The minimum direct gap and density given here for 7 crystals that contain beryllium are computed values. They come from SCAN+rVV10 calculations carried out with VASP 6.6.1. The mean atomic mass is derived from the formula of each crystal. It is not an output of the calculations.

```
crystal  structure  mean atomic mass (u)  minimum direct gap (eV)  density (g/cm³)
BeS          P-3m1                  20.5                      5.2             2.17
BeSe         P-3m1                  44.0                      4.7             3.96
Be2SeS       P-4m2                  32.3                      3.2             3.43
BeTe         P-3m1                  68.3                      2.9             4.80
Be2TeSe      I-42d                  56.1                      2.5             4.77
BeSnP2       I-42d                  47.4                      1.3             4.00
BeSnAs2      I-42d                  69.4                      1.1             5.24
```

The minimum direct gap generally decreases with increasing mean atomic mass. This holds for most, though not necessarily all, of the crystals. An example against the trend is BeTe. Its mean atomic mass of 68.3 u exceeds the 47.4 u of BeSnP2. Its minimum direct gap of 2.9 eV is nonetheless larger than that of BeSnP2, which is 1.3 eV.